Listed are 7 crystals of space group P6_3/mmc that contain aluminium with their mean nearest-neighbour distance and density, as calculated with PET-OMat-S in UPET 0.3.1.

```
crystal  mean nearest-neighbour distance (Å)  density (g/cm³)
Sc2Al                                 2.9112              3.0
AlInS3                                2.4425              3.7
AlInSe3                               2.5873              5.0
AlInTe3                               2.8200              5.4
AlInO3                                1.9579              5.6
TaAl2C2                               2.1001              6.9
Ta2AlC                                2.3516             11.4
```

Crystals with a larger mean nearest-neighbour distance mostly have a lower density. The trend does not hold for AlInTe3 and AlInS3. With 2.8200 Å against 2.4425 Å, the mean nearest-neighbour distance of AlInTe3 is larger, while its density, 5.4 g/cm³ against 3.7 g/cm³, is higher.